Band gap on the k-point mesh and net spin moment per atom of crystals that contain manganese

For 6 crystals that contain manganese, the table gives the band gap on the k-point mesh and net spin moment per atom. These are calculated values, obtained with r2SCAN in VASP 6.6.1. Before these calculations, the structures were relaxed with a different method, PBE+U. A gap below 0.1 eV counts as zero. The mean atomic mass column is read off the formula of each crystal and was not calculated.

| crystal | gap on the k-point mesh (eV) | mean atomic mass (u) | net moment per atom (μB) |
|---|---|---|---|
| Ba2MnCoO5 (Ima2) | 0.00 | 52 | 0.0 |
| Sr4MnIrO8 (P4/mmm) | 0.00 | 52 | 0.3 |
| MnZnTe3O8 (C2) | 2.19 | 49 | 0.0 |
| LaY3Mn4O12 (P-42m) | 0.00 | 41 | 0.8 |
| MgMnGeO5 (C2/c) | 1.31 | 29 | 0.4 |
| CaMnSiO5 (C2/c) | 1.07 | 25 | 0.4 |

Crystals with a larger net spin moment per atom mostly have a lower mean atomic mass. Sr4MnIrO8 and MnZnTe3O8 go against the tendency. Although the net spin moment per atom of Sr4MnIrO8 is larger (0.3 μB versus 0.0 μB), its mean atomic mass is higher than that of MnZnTe3O8 (52 u versus 49 u). It should be remembered that not all of these crystals are known to be makeable. Calculations of this kind cannot settle that, and some exist only on paper.